A table of maximum shift of a host atom, defect formation energy and outward shift of the neighbours for point defects in crystals that contain tantalum

The table below lists the maximum shift of a host atom, defect formation energy and outward shift of the neighbours of 13 point defects in crystals that contain tantalum, all calculated with PBE in Quantum ESPRESSO 7.5.

| crystal | crystal structure | defect | max. shift of a host atom (Å) | defect formation energy (eV) | mean outward shift of neighbours (Å) |
|---|---|---|---|---|---|
| MgHfTa2O8 | C2 | Mg-on-Ta antisite (site 1 of 2), cell of 24 atoms | 0.20 | 8.11 | 0.16 |
| Ba2TaBiO6 | I4/m | O vacancy (5-fold site), cell of 29 atoms | 0.27 | 4.62 | 0.09 |
| TaCu3Se4 | P-43m | Se vacancy, cell of 31 atoms | 0.33 | 3.64 | -0.21 |
| Ta4C3 | R3m | Ta vacancy (site 2 of 4), cell of 27 atoms | 0.09 | 3.34 | -0.01 |
| TaC | P6_3/mmc | Ta vacancy, cell of 31 atoms | 0.11 | 3.24 | 0.05 |
| TaNb2WC2 | P3m1 | C vacancy (next to 3 Nb and 3 Ta), cell of 23 atoms | 0.04 | 2.95 | 0.03 |
| Ta | bcc | Ta vacancy, cell of 31 atoms | 0.15 | 2.91 | -0.15 |
| TaNO | P2_1/c | N vacancy, cell of 23 atoms | 0.10 | 2.66 | 0.01 |
| TiTaAl6 | P4/mmm | Al-on-Ta antisite, cell of 32 atoms | 0.06 | 1.90 | 0.03 |
| TiTaCN | P4/mmm | C-on-N antisite, cell of 32 atoms | 0.04 | 0.79 | -0.03 |
| Li2TaNbO6 | R3 | Nb-on-Ta antisite, cell of 40 atoms | 0.02 | 0.53 | 0.00 |
| Ta6InPb | Pm-3 | In-on-Pb antisite, cell of 32 atoms | 0.03 | -0.59 | -0.03 |
| TiTa3C4 | Pm-3m | Ti-on-Ta antisite, cell of 32 atoms | 0.02 | -0.72 | -0.01 |

The 3 crystals that contain titanium have a mean maximum shift of a host atom of 0.04 Å. The rest average 0.13 Å. On the whole, maximum shift of a host atom and defect formation energy go together here: where the maximum shift of a host atom is larger, the defect formation energy is usually higher too. Exceptions exist. Take the Ta vacancy in Ta: its maximum shift of a host atom, 0.15 Å, is larger than that of the Ta vacancy in Ta4C3, 0.09 Å. Yet its defect formation energy, 2.91 eV, is lower than that of the Ta vacancy in Ta4C3, 3.34 eV. The Se vacancy in TaCu3Se4 also breaks the pattern relative to the Mg-on-Ta antisite in MgHfTa2O8. With 0.33 Å, its maximum shift of a host atom is larger than the 0.20 Å of the Mg-on-Ta antisite in MgHfTa2O8, while its defect formation energy is lower, at 3.64 eV compared with 8.11 eV. For the defects, charge is zero, and energies are for exchanging atoms with the pure elements.